## Calculated bulk modulus and elastic constant C33 for crystals of four elements

The table below lists the bulk modulus and elastic constant C33 of 8 crystals of four elements, calculated with PET-OMAD-S in UPET.

```
crystal,structure,bulk modulus (GPa),C33 (GPa)
TaWMoAs3,P-6m2,190.0,376.55
MgTiAl2N4,P-6m2,186.8,319.82
Li2WGeO6,R-3,159.7,301.55
Y6GaPbC2,P4/mmm,77.9,181.62
Be2Cd2HgTe5,R3m,45.4,95.29
Ge4SnPb4C,R3m,46.5,87.01
LiCu2AgTe2,P-3m1,59.1,79.87
Zr3TeSe3S2,R3,26.2,26.89
```

The elastic constant C33 ranges from 26.89 GPa for Zr3TeSe3S2 to 376.55 GPa for TaWMoAs3. As a rule, though not without exceptions, a higher bulk modulus is accompanied by a higher elastic constant C33. A counterexample is provided by LiCu2AgTe2 and Be2Cd2HgTe5. The former has the higher bulk modulus, 59.1 GPa as opposed to 45.4 GPa, but the lower elastic constant C33, 79.87 GPa as opposed to 95.29 GPa. Separating out the 3 crystals that contain tellurium gives a mean elastic constant C33 of 67.35 GPa for this subset and 253.31 GPa for the others. It should be kept in mind that not every crystal considered here is known to be synthesisable. Some exist only as calculated structures.